We calculated the density of states near the Fermi level and formation energy of 19 crystals that contain ruthenium with PBEsol, using GPAW 26.7.0, and collected the results in the table below. The mean atomic mass is not a calculated result. It follows directly from the formula.

| crystal | mean atomic mass (u) | DOS within 0.2 eV of the Fermi level (states/eV per atom) | formation energy (eV/atom) |
|---|---|---|---|
| Rh5Ru (C2/m) | 103 | 1.1 | 0.0065 |
| Pd2IrRuGe2 (P-6m2) | 109 | 0.7 | -0.2220 |
| TiTaAlRu (Pmmm) | 89 | 0.9 | -0.3510 |
| RuSi2 (I4/mmm) | 52 | 0.6 | -0.3040 |
| TiAlAgRu (I-4m2) | 71 | 0.7 | -0.2857 |
| TiTaCoRu (Pmmm) | 97 | 0.7 | -0.3729 |
| V2FeRu (P4/mmm) | 65 | 1.2 | -0.1985 |
| Co3Ni3Ru2 (P4mm) | 69 | 1.6 | 0.1441 |
| NiRhRu2 (P3m1) | 91 | 1.2 | 0.0476 |
| Ni2PtRu3 (Cmmm) | 103 | 1.6 | 0.1505 |
| CoRu (P2/m) | 80 | 1.4 | 0.1618 |
| Ta2Co3RhRu2 (C2/m) | 105 | 1.0 | -0.2439 |
| Co3Pd2RuSi3 (Amm2) | 64 | 0.9 | -0.4890 |
| CoNiRu2Ge4 (R-3m) | 76 | 0.8 | -0.1101 |
| NiPt2RuGe4 (Pm) | 105 | 0.4 | -0.4245 |
| Al3Cu3Ru4 (C2/m) | 68 | 0.8 | -0.1338 |
| Sr2TaRuO6 (P4/mmm) | 55 | 0.3 | -2.5161 |
| TaNbRu6 (P4/mmm) | 110 | 1.1 | -0.1501 |
| Co2Pd2RuSi5 (P4mm) | 57 | 0.5 | -0.4405 |

The density of states near the Fermi level and the formation energy mostly move together here. A crystal with a higher density of states near the Fermi level usually also has a higher formation energy. The trend does not hold for Co3Pd2RuSi3 and RuSi2. The density of states near the Fermi level is 0.9 states/eV per atom for Co3Pd2RuSi3 and 0.6 states/eV per atom for RuSi2, while the formation energy is -0.4890 eV/atom for Co3Pd2RuSi3, which is lower than the -0.3040 eV/atom of RuSi2. We see this again when comparing TiTaAlRu with Pd2IrRuGe2. The density of states near the Fermi level is 0.9 states/eV per atom for TiTaAlRu and 0.7 states/eV per atom for Pd2IrRuGe2, and the formation energy is -0.3510 eV/atom and -0.2220 eV/atom respectively, so TiTaAlRu combines the higher density of states near the Fermi level with the lower formation energy of the two. Among the 3 crystals that contain germanium, the mean density of states near the Fermi level comes to 0.6 states/eV per atom. The other crystals reach a mean of 1.0 states/eV per atom.